### Data for crystals that contain phosphorus: effective hole mass and band gap

I used VASP with PBEsol to calculate the effective hole mass and band gap of 13 crystals that contain phosphorus. The table collects the results.

| crystal | structure | hole mass (mₑ) | band gap (eV) |
|---|---|---|---|
| Li3PO4 | Pmn2_1 | 3.134 | 5.95 |
| Sc2In2P3F3 | C2 | 1.254 | 0.36 |
| LiBePS4 | I-4 | 1.136 | 2.61 |
| Ba5P4 | Pnma | 0.697 | 0.87 |
| Sn3P4 | P-43m | 0.373 | 0.61 |
| AlGa2P3 | Cmc2_1 | 0.310 | 1.49 |
| Al3GaIn4P8 | P3m1 | 0.291 | 1.26 |
| Al2AsP | P2_1/m | 0.280 | 0.35 |
| Al6GaInAs2P6 | Cm | 0.268 | 1.29 |
| Al2Ga3P5 | Imm2 | 0.263 | 1.48 |
| LiZnP | half-Heusler | 0.220 | 1.15 |
| AlGa3InAsP4 | Cm | 0.210 | 1.37 |
| Al2GaIn5P8 | Fmm2 | 0.204 | 1.23 |

The effective hole mass of Li3PO4, 3.134 mₑ, is the largest in the table, and that of Al2GaIn5P8, 0.204 mₑ, is the smallest. Sorting the crystals by effective hole mass does not bring their band gap into any recognisable order. Separating out the 3 crystals that contain lithium gives a mean effective hole mass of 1.497 mₑ for them and 0.415 mₑ for the rest.

Calculated with PBEsol, band gaps are usually smaller than those found in measurements.